For 9 crystals of space group Pm-3m that contain carbon, VASP calculations at the PBEsol level give the linear thermal expansion coefficient at 300 K and formation energy shown below.

\begin{tabular}{lrr}
\hline
crystal & linear thermal expansion at 300 K (×10⁻⁶/K) & formation energy (eV/atom) \\
\hline
Ta3NbC4 & 5.2 & -0.665 \\
Sc3TlC & 8.3 & -0.694 \\
ZrNb3C4 & 5.5 & -0.713 \\
ZrTa3C4 & 5.3 & -0.743 \\
Zr3NbC4 & 6.1 & -0.860 \\
Sc3SnC & 8.2 & -0.860 \\
Ti3NbC4 & 5.6 & -0.879 \\
ZrHf3C4 & 5.4 & -1.006 \\
Hf4CN3 & 5.8 & -1.787 \\
\hline
\end{tabular}

Of all entries, Sc3TlC has the largest linear thermal expansion coefficient at 300 K (8.3 ×10⁻⁶/K) and Ta3NbC4 the smallest (5.2 ×10⁻⁶/K). The linear thermal expansion coefficient at 300 K does not follow the formation energy in any clear way. The 4 crystals that contain zirconium have a mean linear thermal expansion coefficient at 300 K of 5.6 ×10⁻⁶/K. The others average 6.6 ×10⁻⁶/K.